**Calculated elastic constant C13 and density of crystals of space group P-6m2**

The elastic constant C13 and density below were calculated for 12 crystals of space group P-6m2 with PET-OMat-S, using UPET 0.3.1.

```
crystal	C13 (GPa)	density (g/cm³)
Cu6RhIr	114	11.17
HfV5N6	179	7.87
ZrCo6Si2Ge4	96	7.87
TaNb4C2N3	152	9.05
InCu2Sn	52	7.80
Sr2AgPtAs2	28	6.97
CaY2SnS6	46	3.37
Ta2Nb2CrN5	130	10.51
NiCu2Sn	88	7.86
Y2Sc2Si3	41	3.28
Ti4AlGeC2	63	4.77
V2CuAuSe4	64	7.25
```

The density is highest for Cu6RhIr, at 11.17 g/cm³, and lowest for Y2Sc2Si3, at 3.28 g/cm³. Crystals with a higher elastic constant C13 mostly have a higher density as well.

Compare HfV5N6 with Cu6RhIr. With 179 GPa, HfV5N6 has the higher elastic constant C13 (against 114 GPa), yet its density of 7.87 g/cm³ is lower than the 11.17 g/cm³ of Cu6RhIr. Mean density: 9.14 g/cm³ for the 3 crystals that contain nitrogen, 6.70 g/cm³ for the rest.